For 7 point defects in crystals that contain potassium, the change in volume per atom and substitution energy were calculated with r2SCAN using the unnamed code, and the results are collected in the table below.

| crystal | crystal structure | defect | change in volume (%) | substitution energy (eV) |
|---|---|---|---|---|
| K6Si2O7 | P2_1/c | Cl-doped, cell of 30 atoms | 7.986 | 3.98 |
| K2Ag2SiGeO6 | C2 | Hg-doped, cell of 36 atoms | 1.754 | 1.16 |
| K2Na3Br5 | I4/mmm | Sr-doped, cell of 50 atoms | 1.748 | 0.99 |
| KZn2BBr2O3 | R32 | Cd-doped, cell of 63 atoms | 1.068 | 0.79 |
| KHg2 | Imma | Na-doped, cell of 24 atoms | −2.458 | 0.24 |
| KHgAs | P6_3/mmc | In-doped, cell of 24 atoms | 1.116 | 0.23 |
| KNa2AsO4 | I-42m | Si-doped, cell of 32 atoms | −0.489 | −1.82 |

In most cases, a higher substitution energy is accompanied by a larger change in volume per atom. Compared with In-doped KHgAs, Cd-doped KZn2BBr2O3 has the higher substitution energy (0.79 eV against 0.23 eV) and nevertheless the smaller change in volume per atom (1.068 % against 1.116 %), contrary to the tendency. All defects are neutral, and their energies refer to the exchange of atoms with the pure elements.